# Density and mean nearest-neighbour distance of crystals that contain antimony

VASP 6.6.1 was used to calculate the density and mean nearest-neighbour distance of 7 crystals that contain antimony with PBE+D3(BJ), and the results were entered in the table. Mean atomic masses were taken from the composition given by each formula and were not part of the calculated results.

| crystal | structure | density (g/cm³) | mean nearest-neighbour distance (Å) | mean atomic mass (u) |
|---|---|---|---|---|
| BiSbSe3 | R-3m | 6.9 | 2.8687 | 113.5 |
| SbAsTe2S | R3m | 6.1 | 2.8309 | 96.8 |
| Bi2Sb2Te5Se | C2/m | 7.2 | 3.0272 | 137.8 |
| VBi2SbI2 | P-6m2 | 8.2 | 3.0357 | 140.7 |
| Sc2Sb2Te3Se3 | Pm | 6.2 | 2.8422 | 95.3 |
| AuSbPI | P3m1 | 7.2 | 2.5485 | 119.2 |
| InBi2SbTe4Se2 | Cm | 7.2 | 2.9182 | 132.3 |

Crystals with a higher mean atomic mass tended to have a higher density as well. An exception was SbAsTe2S: its mean atomic mass of 96.8 u was higher than the 95.3 u of Sc2Sb2Te3Se3, yet its density, 6.1 g/cm³, was lower than that of Sc2Sb2Te3Se3, 6.2 g/cm³. The relation used was that density equals mean atomic mass over volume per atom. For masses in u and volumes in Å³, this ratio was multiplied by 1.6605 to obtain g/cm³. Of the crystals listed, VBi2SbI2 had the highest density, 8.2 g/cm³, and SbAsTe2S had the lowest density, 6.1 g/cm³. Calculations of this kind did not show whether all of these crystals can be made, and some of them exist only on paper.